**Crystals of three elements: band gaps**

In the table below, 13 crystals of three elements are listed together with their band gaps, which were calculated with Hartree–Fock using the unnamed code. The mean atomic mass in the table is not a result of the calculations but follows from the formula.

| crystal | band gap (eV) | mean atomic mass (u) |
|---|---|---|
| CsPbI3 (cubic perovskite) | 6.34 | 144 |
| Cs2HfI6 (Fm-3m) | 9.26 | 134 |
| CsPbBr3 (cubic perovskite) | 7.02 | 116 |
| BaSnO3 (cubic perovskite) | 11.53 | 61 |
| BaZrO3 (cubic perovskite) | 13.24 | 55 |
| LaAlO3 (cubic perovskite) | 13.02 | 43 |
| RbZnF3 (cubic perovskite) | 17.19 | 42 |
| KZnF3 (cubic perovskite) | 17.19 | 32 |
| SrMgF4 (Cmc2_1) | 18.87 | 31 |
| CaZnF4 (I4_1/a) | 17.96 | 30 |
| ZnAl2O4 (spinel) | 15.19 | 26 |
| KMgF3 (cubic perovskite) | 19.79 | 24 |
| MgO2H2 (P-3m1) | 14.28 | 12 |

In this set, the band gap is largest for KMgF3 and smallest for CsPbI3, with values of 19.79 eV and 6.34 eV. As a rule, the crystals with the larger band gap are those with the lower mean atomic mass. This does not hold for SrMgF4 and MgO2H2. The band gap of SrMgF4 is larger (18.87 eV against 14.28 eV), but its mean atomic mass is higher (31 u against 12 u). A mean band gap of 7.54 eV is found for the 3 crystals that contain caesium, compared with 15.83 eV for the rest.